Comparing volume per atom and minimum direct gap across crystals of space group P3m1 that contain sulfur

This table lists the volume per atom and minimum direct gap of 11 crystals of space group P3m1 that contain sulfur. The values were calculated with PBE+D3(BJ) in VASP.

```
crystal      volume per atom (Å³)  minimum direct gap (eV)
WMo3TeS7                   18.061                     1.16
W2MoSe2S4                  18.116                     1.40
W4Se7S                     19.544                     1.11
PtSn2Se2S4                 21.737                     1.21
AlGaSeS                    22.947                     1.68
Sn4Se5S3                   23.132                     0.80
MgHgS2                     24.043                     0.85
Ga7InSe7S                  24.703                     0.77
CdHgS2                     25.612                     0.24
AlGaIn2Se3S                26.026                     0.64
Ga4Te3S                    27.778                     0.50
```

Of all crystals in the table, Ga4Te3S has the largest volume per atom, at 27.778 Å³. WMo3TeS7 has the smallest volume per atom, at 18.061 Å³. The volume per atom and the minimum direct gap seem to move in opposite directions. There may be exceptions to this.

The trend does not hold for AlGaSeS and WMo3TeS7. AlGaSeS has a volume per atom of 22.947 Å³, while WMo3TeS7 has 18.061 Å³. However, AlGaSeS has a minimum direct gap of 1.68 eV, which is larger than the 1.16 eV of WMo3TeS7. Compare AlGaSeS and Sn4Se5S3. Their volume per atom is almost the same, 22.947 Å³ and 23.132 Å³. Their minimum direct gap is not, with 1.68 eV for AlGaSeS and 0.80 eV for Sn4Se5S3.